The table below lists volume per atom, maximum zone-centre phonon frequency without LO shift and minimum optical phonon frequency for 11 crystals of two elements, calculated with MACE-MPA-0 in MACE.

| crystal | structure | volume per atom (Å³) | max. phonon at Γ, no LO shift (cm⁻¹) | min. optical phonon at Γ (cm⁻¹) |
|---|---|---|---|---|
| MoB2 | P6/mmm | 8.788 | 768.3 | 332 |
| ZrP | P6_3/mmc | 18.627 | 356.8 | 95 |
| MoSn2 | P6_422 | 19.645 | 154.4 | 66 |
| Th2Cu | I4/mcm | 26.055 | 146.1 | 41 |
| MoSn2 | I4/mmm | 19.559 | 136.2 | 82 |
| SiGe7 | P3m1 | 23.038 | 342.6 | 58 |
| InSb | P4/mmm | 28.005 | 76.7 | -38 |
| Ta2Si | I4/mcm | 16.196 | 376.7 | 89 |
| Zr2Cu | I4/mcm | 19.436 | 184.1 | 66 |
| Al3Rh | Cu3Au type | 14.364 | 339.0 | 129 |
| ZrS | WC type | 17.716 | 289.3 | 282 |

Minimum optical phonon frequency and volume per atom tend to move in opposite directions: where minimum optical phonon frequency is higher, volume per atom is usually smaller. ZrP and Ta2Si do not fit this pattern. Minimum optical phonon frequency is higher for ZrP (95 cm⁻¹ against 89 cm⁻¹), while its volume per atom is larger (18.627 Å³ against 16.196 Å³). The largest volume per atom in the table belongs to InSb at 28.005 Å³, the smallest to MoB2 at 8.788 Å³. The table lists imaginary phonon frequencies as negative values. Any such value indicates that the structure, as given, is not stable.